The values in this table come from LDA calculations in SIESTA and cover the mean nearest-neighbour distance, density and minimum direct gap of 15 crystals that contain strontium. The calculations do not produce the mean atomic mass. It comes directly from the chemical formula.

\begin{tabular}{lrrrrr}
\hline
crystal & structure & mean nearest-neighbour distance (Å) & mean atomic mass (u) & density (g/cm³) & minimum direct gap (eV) \\
\hline
BaSrF4 & P4/nmm & 2.51 & 50.2 & 5.0 & 6.8 \\
SrCdF4 & R-3m & 2.33 & 46.0 & 5.5 & 4.5 \\
SrCaZr2O6 & I-42m & 2.15 & 40.6 & 5.2 & 3.7 \\
Sr2H2BrCl & P4mm & 2.65 & 48.8 & 4.2 & 3.7 \\
SrHBr & P4/nmm & 2.69 & 56.2 & 4.6 & 3.5 \\
SrHfAl2O6 & P4/mmm & 1.95 & 41.6 & 7.2 & 2.8 \\
SrS & rock salt & 2.96 & 59.8 & 3.8 & 2.7 \\
Ba2SrO3 & Cmcm & 2.59 & 68.4 & 6.2 & 2.5 \\
BaSrHfTiO6 & F-43m & 2.13 & 54.7 & 7.1 & 2.4 \\
Sr2TaBiO6 & Pmm2 & 2.08 & 66.1 & 6.8 & 2.1 \\
SrTiO3 & P4/mbm & 2.09 & 36.7 & 5.3 & 1.9 \\
SrMgS2 & P4/mmm & 2.81 & 44.0 & 3.3 & 1.6 \\
Sr2InPO6 & Fm-3m & 1.96 & 41.7 & 6.2 & 1.5 \\
Rb2SrSnIBr5 & Pmmm & 3.08 & 90.4 & 3.8 & 1.0 \\
SrGaGeH & P3m1 & 2.10 & 57.7 & 5.3 & 0.4 \\
\hline
\end{tabular}

- We find no clear link between the minimum direct gap and the mean atomic mass in this set.
- The largest minimum direct gap belongs to BaSrF4 (6.8 eV), the smallest to SrGaGeH (0.4 eV).
- The 3 crystals that contain barium have a mean minimum direct gap of 3.9 eV, the others a mean of 2.5 eV.